A table of densities of states near the Fermi level for crystals of space group Pmm2

The densities of states near the Fermi level shown below were not measured but calculated, with PBE in CP2K, for 6 crystals of space group Pmm2. The geometry of each crystal was taken from a previous relaxation, which used PBEsol as its method. We should keep in mind that the mean atomic mass is fixed by the formula and is therefore not a calculated result.

```
crystal,DOS within 0.2 eV of the Fermi level (states/eV per atom),mean atomic mass (u)
Hf5Nb,0.879,164
Zn3Pt3Sn2,0.366,127
Nb3AlPtMo3,1.109,99
Zr2HfTaSi4,0.469,82
NbMo3C2N2,0.217,54
YGaH2S2,0.360,37
```

- If we sort the table by density of states near the Fermi level, Nb3AlPtMo3 comes out on top with 1.109 states/eV per atom, and NbMo3C2N2 sits at the bottom with 0.217 states/eV per atom.
- There is a clear trend between the density of states near the Fermi level and the mean atomic mass. On the whole, the crystals with a higher density of states near the Fermi level also show a higher mean atomic mass.
- An exception can be found in Nb3AlPtMo3 and Hf5Nb. With 1.109 states/eV per atom, Nb3AlPtMo3 has a higher density of states near the Fermi level than Hf5Nb with 0.879 states/eV per atom, yet its mean atomic mass (99 u) is lower than the mean atomic mass of Hf5Nb (164 u).
- Zn3Pt3Sn2 and YGaH2S2 are close in density of states near the Fermi level, at 0.366 states/eV per atom and 0.360 states/eV per atom, but they differ clearly in mean atomic mass, which is 127 u for Zn3Pt3Sn2 and 37 u for YGaH2S2.
- The mean density of states near the Fermi level is 0.735 states/eV per atom for the 3 crystals that contain niobium and 0.398 states/eV per atom for the crystals that remain.